The table below lists the Poisson's ratio, Debye temperature and elastic constant C13 of 11 crystals that contain silicon, calculated with MACE-MPA-0 in MACE.

```
crystal	Poisson's ratio	elastic Debye temperature (K)	C13 (GPa)
SiGeS4 (I-4)	0.22	277.7	21
CaScSi (P4/nmm)	0.24	383.2	33
SiSe2 (I-42d)	0.24	214.9	21
K2Si2Pb2O7 (P-3)	0.28	268.0	10
NiSiBi2O6 (R3)	0.28	394.6	56
Ti3Ni3SiGe2 (P-6)	0.29	463.6	133
SrMnSi2 (I4/mmm)	0.30	332.6	49
Ru4Si3C (R3)	0.30	429.3	72
TiCrSiN (R3m)	0.30	528.8	104
TiCo2PdSi8 (P4/mmm)	0.34	444.2	131
SiPb3 (R3m)	0.42	90.2	30
```

The highest elastic constant C13 in the table is found for Ti3Ni3SiGe2 (133 GPa), and the lowest elastic constant C13 for K2Si2Pb2O7 (10 GPa). Where a crystal has a higher elastic constant C13 than another, its Debye temperature is in most cases higher as well. An exception is found for SiPb3 and K2Si2Pb2O7: SiPb3 has the higher elastic constant C13 of the two (30 GPa against 10 GPa), yet its Debye temperature is lower (90.2 K against 268.0 K). When only the 3 crystals that contain titanium are considered, the mean elastic constant C13 is 123 GPa. The rest average 36 GPa. Calculations of this kind do not show whether all of these crystals can actually be made, and some of them exist only on paper.